Calculations with r2SCAN in VASP gave the band gap and mean nearest-neighbour distance of 20 crystals of space group I-4m2. The table shows the results. The mean atomic mass comes from the chemical formula, not from the calculations.

\begin{tabular}{lrrr}
\hline
crystal & mean atomic mass (u) & band gap (eV) & mean nearest-neighbour distance (Å) \\
\hline
NbAl2Ru & 62 & 0.00 & 2.77 \\
SrScSi4 & 41 & 0.00 & 2.54 \\
ZrHfO4 & 56 & 4.62 & 2.06 \\
HfSi2C3 & 45 & 0.62 & 1.95 \\
Al2InSbAs2 & 73 & 1.10 & 2.55 \\
Y2CuPSe2 & 72 & 0.85 & 2.60 \\
Zr2SiSnO8 & 38 & 4.20 & 1.84 \\
Ga2SbP3 & 59 & 0.00 & 2.43 \\
SrMnCuAs2 & 71 & 0.00 & 2.66 \\
LaNbGe2O8 & 42 & 2.85 & 1.84 \\
Cd5TeSe2S2 & 91 & 0.92 & 2.63 \\
ZrNiRuSi2 & 61 & 0.00 & 2.44 \\
ZnHg2S3 & 94 & 0.46 & 2.46 \\
Al2In3P5 & 55 & 1.66 & 2.47 \\
HfSnS4 & 71 & 1.13 & 2.51 \\
Zr2Hf2CN2 & 83 & 0.00 & 2.25 \\
Ge4TeSeS2 & 70 & 0.00 & 2.71 \\
ScGeBiTe4 & 120 & 0.00 & 2.94 \\
Sc2GeTe4 & 96 & 0.47 & 2.91 \\
Al2InAsP2 & 51 & 1.84 & 2.42 \\
\hline
\end{tabular}

The mean nearest-neighbour distance tends to follow the mean atomic mass. When the mean atomic mass is higher, the mean nearest-neighbour distance is mostly larger. ZnHg2S3 and NbAl2Ru break the pattern. The mean atomic mass is 94 u for ZnHg2S3 and 62 u for NbAl2Ru. The mean nearest-neighbour distance is 2.46 Å for ZnHg2S3 and 2.77 Å for NbAl2Ru, so that of ZnHg2S3 is smaller. This is not the only exception. For Zr2Hf2CN2 and SrScSi4, the mean atomic mass is 83 u and 41 u, so Zr2Hf2CN2 has the higher mean atomic mass. The mean nearest-neighbour distance is 2.25 Å for Zr2Hf2CN2 and 2.54 Å for SrScSi4, so the mean nearest-neighbour distance of Zr2Hf2CN2 is smaller.